Table of densities of states near the Fermi level for crystals of four elements

This table holds calculated values, not measured ones: the densities of states near the Fermi level of 14 crystals of four elements, obtained with PBEsol in Elk 10.4.9. All structures come from an earlier relaxation with PBE. I did not calculate the mean atomic mass. It comes directly from the chemical formula.

| crystal | structure | DOS within 0.2 eV of the Fermi level (states/eV per atom) | mean atomic mass (u) |
|---|---|---|---|
| LaPdRuSn2 | I-4m2 | 0.73 | 116.76 |
| Hf4Mo2BN | P-3m1 | 0.93 | 116.33 |
| Zn2AgAuPd2 | P-6m2 | 0.28 | 108.07 |
| HfTa2WSi4 | Pm | 0.48 | 104.57 |
| GaInSbP | R3m | 0.16 | 84.32 |
| ZnSnSbP | Pmm2 | 0.09 | 84.21 |
| Ta2MoCN2 | Amm2 | 0.18 | 82.98 |
| YbNi2SiGe | I4mm | 1.05 | 78.23 |
| HfTiWN3 | P3m1 | 0.48 | 75.37 |
| Li2Zn2AgAu | P-6m2 | 0.33 | 74.91 |
| TiRuPb2O6 | I4/m | 0.58 | 65.93 |
| HfTiNbN3 | P3m1 | 0.39 | 60.21 |
| Zr2TiNbSi4 | Pmmm | 0.53 | 54.45 |
| Ti2V2Si3Ge | Pm | 0.72 | 44.31 |

The highest density of states near the Fermi level in the table belongs to YbNi2SiGe, at 1.05 states/eV per atom, and the lowest to ZnSnSbP, at 0.09 states/eV per atom. There is no clear tendency linking the densities of states near the Fermi level and the mean atomic masses of these crystals. Of the crystals in the table, 3 contain zinc. Their mean density of states near the Fermi level is 0.23 states/eV per atom, while the others average 0.57 states/eV per atom.